Calculated density and volume per atom of crystals that contain oxygen

Using VASP 6.6.1 with LAK, I calculated the density and volume per atom of 17 crystals that contain oxygen, and these are the values.

| crystal | structure | density (g/cm³) | volume per atom (Å³) |
|---|---|---|---|
| LiNbO3 | cubic perovskite | 3.968 | 12.4 |
| HfTiO4 | Pmmm | 6.876 | 11.7 |
| Nb2O5 | C2/c | 5.001 | 12.6 |
| SrCaTi2O6 | Fm-3m | 4.428 | 12.0 |
| Ba2HfTiO6 | Fm-3m | 7.118 | 13.9 |
| La2O3 | Pbcn | 6.100 | 17.7 |
| La2YAlO6 | Fm-3m | 6.118 | 13.3 |
| V2O5 | C2/c | 4.142 | 10.4 |
| Ba2SrPbO | P4/mmm | 5.836 | 33.3 |
| CaHfO3 | cubic perovskite | 6.471 | 13.7 |
| Sr2MoO4 | I4/mmm | 5.501 | 14.5 |
| BaSn2PbO6 | Fm-3m | 7.975 | 14.1 |
| TaHO3 | R-3c | 8.379 | 9.1 |
| MgSn2O5 | Cmcm | 5.424 | 13.1 |
| Mg3CdO4 | Pm-3m | 4.791 | 10.8 |
| CuO | P4_2/mmc | 5.856 | 11.3 |
| Ce2HfO6 | P-3m1 | 7.989 | 12.8 |

Of all entries, TaHO3 shows the highest density, at 8.379 g/cm³, while the lowest density belongs to LiNbO3, at 3.968 g/cm³. In this table I see no clear relation between the volume per atom and the density. The density follows from two numbers: the mean atomic mass and the volume per atom. Dividing the first (in u) by the second (in Å³) and multiplying by 1.6605 yields g/cm³. Nb2O5 and Ce2HfO6 have nearly the same volume per atom (12.6 Å³ and 12.8 Å³) but clearly different densities (5.001 g/cm³ and 7.989 g/cm³).